## Table of computed outward shift of the neighbours, defect formation energy, gap between filled and empty levels and maximum shift of a host atom for point defects in crystals that contain germanium

Below we give the outward shift of the neighbours, defect formation energy, gap between filled and empty levels and maximum shift of a host atom for 8 point defects in crystals that contain germanium, as calculated with PBE in the unnamed code.

```
crystal,crystal structure,defect,mean outward shift of neighbours (Å),defect formation energy (eV),gap between filled and empty levels (eV),max. shift of a host atom (Å)
Si3Ge3N8,Cc,"Si-on-Ge antisite (site 2 of 3), cell of 28 atoms",-0.09,-2.31,3.2,0.100
SiGe,zinc blende,"Si-on-Ge antisite, cell of 54 atoms",-0.04,-0.12,0.6,0.038
Si2GeN4,I-42d,"Si-on-Ge antisite, cell of 28 atoms",-0.09,-2.27,3.1,0.096
Si5Ge4Sn,Imm2,"Ge vacancy (next to 2 Ge and 2 Si), cell of 49 atoms",-0.39,2.79,0.0,0.567
Mg2SiGeO6,R3,"Mg vacancy (site 1 of 2), cell of 39 atoms",0.09,8.41,0.1,0.174
Si9Ge3N16,P1,"N vacancy (site 5 of 16), cell of 27 atoms",-0.08,4.17,0.2,0.127
CdCu2GeSe4,I-42m,"Ge-on-Cu antisite, cell of 32 atoms",0.25,1.54,0.0,0.258
Si3Ge2SnN8,Pm,"Ge vacancy (site 1 of 2), cell of 27 atoms",-0.08,8.16,0.0,0.205
```

The gap between filled and empty levels and the maximum shift of a host atom run in opposite directions: where the gap between filled and empty levels is larger, the maximum shift of a host atom is usually smaller. Compared with the Si-on-Ge antisite in SiGe, the Si-on-Ge antisite in Si3Ge3N8 has a larger gap between filled and empty levels (3.2 eV against 0.6 eV), yet a larger maximum shift of a host atom (0.100 Å against 0.038 Å), contrary to the trend.

Defect energies refer to neutral defects, with atoms exchanged with the pure elements.